Computed Drude plasma energy, density of states near the Fermi level, product of resistivity and mean free path and electron–phonon coupling constant for crystals of space group R-3m

The values below are calculated with r2SCAN in the unnamed plane-wave code and cover the Drude plasma energy, density of states near the Fermi level, product of resistivity and mean free path and electron–phonon coupling constant of 9 crystals of space group R-3m.

| crystal | Drude plasma energy (eV) | DOS within 0.2 eV of the Fermi level (states/eV per atom) | resistivity × mean free path (×10⁻¹⁶ Ω m²) | electron–phonon coupling λ |
|---|---|---|---|---|
| CoPtO2 | 4.830 | 0.1 | 22.3 | 0.067 |
| ScNbC2 | 3.411 | 0.1 | 27.6 | 0.297 |
| TaSiC2 | 5.856 | 0.2 | 10.8 | 0.607 |
| AlAg | 8.034 | 0.3 | 9.1 | 0.388 |
| Sc2AsS | 4.956 | 0.4 | 14.1 | 0.318 |
| Sc2AsSe | 4.570 | 0.4 | 15.1 | 0.282 |
| Ta2Al3Ni | 3.578 | 0.5 | 15.8 | 0.236 |
| Sc2TeSe | 2.987 | 0.6 | 22.2 | 0.488 |
| Ru | 7.683 | 0.8 | 5.5 | 0.630 |

In most cases, the crystal with the larger electron–phonon coupling constant has the smaller product of resistivity and mean free path. ScNbC2 departs from this trend: its electron–phonon coupling constant is larger than that of Ta2Al3Ni (0.297 against 0.236), yet its product of resistivity and mean free path is larger (27.6 ×10⁻¹⁶ Ω m² against 15.8 ×10⁻¹⁶ Ω m²). Ru has the largest electron–phonon coupling constant in the table (0.630), and CoPtO2 has the smallest electron–phonon coupling constant (0.067).